The table below lists the volume per atom and density of 9 crystals of space group P-1 that contain sulfur, all calculated with PBE in VASP 6.6.1.

<table>
<tr><th>crystal</th><th>volume per atom (Å³)</th><th>density (g/cm³)</th></tr>
<tr><td>In2S</td><td>26.57</td><td>5.451</td></tr>
<tr><td>WS2</td><td>20.98</td><td>6.542</td></tr>
<tr><td>Si2Te4S</td><td>27.89</td><td>5.092</td></tr>
<tr><td>Mg2CdS3</td><td>18.88</td><td>3.770</td></tr>
<tr><td>Mg3Cd2S5</td><td>19.24</td><td>3.953</td></tr>
<tr><td>MgS</td><td>24.07</td><td>1.944</td></tr>
<tr><td>HfTi2S4</td><td>18.17</td><td>5.254</td></tr>
<tr><td>Cd2S</td><td>22.67</td><td>6.272</td></tr>
<tr><td>ZnS</td><td>21.26</td><td>3.805</td></tr>
</table>

The volume per atom is largest for Si2Te4S, at 27.89 Å³, and smallest for HfTi2S4, at 18.17 Å³. If we sort the crystals by density, their volume per atom follows no clear pattern. To obtain the density, divide the mean atomic mass by the volume per atom. If the mass is in u and the volume in Å³, the factor 1.6605 converts the result to g/cm³.